### Calculated electron affinity and minimum direct gap of films that contain silicon

The table lists the electron affinity and minimum direct gap of 10 films that contain silicon. All values were calculated with HSE06@PBE in GPAW. The crystal structures were relaxed beforehand with r2SCAN.

| crystal | crystal structure | film | electron affinity (eV) | minimum direct gap (eV) |
|---|---|---|---|---|
| MgSiN2(010) | Pna2_1 | 12.9 Å | 2.1 | 4.561 |
| Mg2Si(111) | antifluorite | 11.0 Å | 2.6 | 1.841 |
| SiGe3(010) | Imm2 | 13.1 Å, H-capped | 3.5 | 1.040 |
| Si2N2O(110) | Cmc2_1 | 4.7 Å | 2.8 | 5.060 |
| Li2SiO3(110) | Cmc2_1 | 4.6 Å | 2.0 | 5.965 |
| SiC(110) | zinc blende | 15.4 Å, H-capped | 3.0 | 2.639 |
| SiGe2(001) | C2/c | 9.7 Å, H-capped | 3.3 | 1.586 |
| ZnSiAsP(010) | Cc | 3.9 Å | 4.0 | 2.034 |
| SiGe(10-10) | P6_3mc | 13.6 Å, H-capped | 3.4 | 1.258 |
| Si3Ge(110) | Cmcm | 12.7 Å, H-capped | 3.5 | 1.598 |

A larger minimum direct gap usually goes with a smaller electron affinity in this table. Compare ZnSiAsP(010) and SiGe2(001). ZnSiAsP(010) has the larger minimum direct gap, 2.034 eV against 1.586 eV. Its electron affinity, 4.0 eV, is still larger than the 3.3 eV of SiGe2(001). Of all entries, ZnSiAsP(010) shows the largest electron affinity, 4.0 eV. At the other end is Li2SiO3(110), with 2.0 eV. The 4 crystals that contain germanium have a mean electron affinity of 3.4 eV. The rest average 2.8 eV.